## Calculated defect formation energy and density of states near the Fermi level of point defects in crystals that contain carbon

Consider the 10 point defects in crystals that contain carbon in the table below, whose defect formation energy and density of states near the Fermi level have been obtained from PBEsol calculations run in VASP.

| crystal | crystal structure | defect | defect formation energy (eV) | DOS within 0.4 eV of the Fermi level (states/eV per atom) |
|---|---|---|---|---|
| Ga2CO | P3m1 | Li interstitial, cell of 37 atoms | −0.7 | 0.09 |
| Ge2Sn3C | P3m1 | Ge-on-C antisite, cell of 24 atoms | −2.8 | 0.15 |
| Si2Ge3C | Cm | Ge vacancy (site 2 of 6), cell of 35 atoms | 1.2 | 0.15 |
| SiC | Imm2 | Si-on-C antisite (site 3 of 3), cell of 30 atoms | −1.4 | 0.16 |
| Si4Ge3C | Amm2 | C-on-Si antisite (next to 2 C), cell of 32 atoms | 4.0 | 0.25 |
| NbSi2C3 | P3m1 | Nb interstitial, cell of 25 atoms | 4.1 | 0.26 |
| YCI | – | I vacancy, sheet, cell of 23 atoms | 2.8 | 0.29 |
| WSiC2 | P3m1 | Cu interstitial, cell of 37 atoms | 3.6 | 0.31 |
| TaNbCN | P3m1 | N interstitial, cell of 37 atoms | 1.4 | 0.40 |
| Nb6C5N | P-31m | N-on-C antisite (site 3 of 3), cell of 36 atoms | −1.8 | 0.41 |

The density of states near the Fermi level is highest for the N-on-C antisite in Nb6C5N, at 0.41 states/eV per atom, and lowest for the Li interstitial in Ga2CO, at 0.09 states/eV per atom. Sorting the crystals by density of states near the Fermi level leaves the defect formation energy scattered, so within this table the two are not clearly related. Taking the 3 crystals that contain niobium as one group, we find a mean density of states near the Fermi level of 0.36 states/eV per atom, and for all other crystals 0.20 states/eV per atom.